The volume per atom, Poisson's ratio and transverse speed of sound of crystals of space group Cm compared

Here we look at 11 crystals of space group Cm. Their volume per atom, Poisson's ratio and transverse speed of sound, given in the table, come from calculations with PET-OMat-S carried out in UPET.

\begin{tabular}{lrrr}
\hline
crystal & volume per atom (Å³) & Poisson's ratio & transverse speed of sound (km/s) \\
\hline
BiSb3Te3Se3 & 33.4 & 0.17 & 1.53 \\
In4BSb5 & 32.1 & 0.28 & 2.00 \\
CdNiTe2 & 28.8 & 0.42 & 1.10 \\
Al3Sb2As & 27.9 & 0.26 & 2.79 \\
Al2Ga3Sb2As2P & 25.5 & 0.24 & 2.80 \\
AlGa6SbAs6 & 24.7 & 0.24 & 2.73 \\
Zn2Cd3HgS6 & 24.2 & 0.34 & 2.05 \\
AlGa3In2P6 & 22.6 & 0.26 & 3.19 \\
AlGa5As2P4 & 21.8 & 0.24 & 3.32 \\
AlGa2In3N6 & 13.6 & 0.27 & 3.56 \\
TaNb5C2N4 & 11.9 & 0.27 & 4.26 \\
\hline
\end{tabular}

Sorting the crystals by Poisson's ratio leaves the transverse speed of sound scattered, so within this table the two are not clearly related. Of all the crystals in the table, CdNiTe2 has the highest Poisson's ratio, 0.42, and BiSb3Te3Se3 the lowest, 0.17. If we split the table, the 5 crystals that contain antimony come to a mean Poisson's ratio of 0.24, and the remaining ones to 0.30.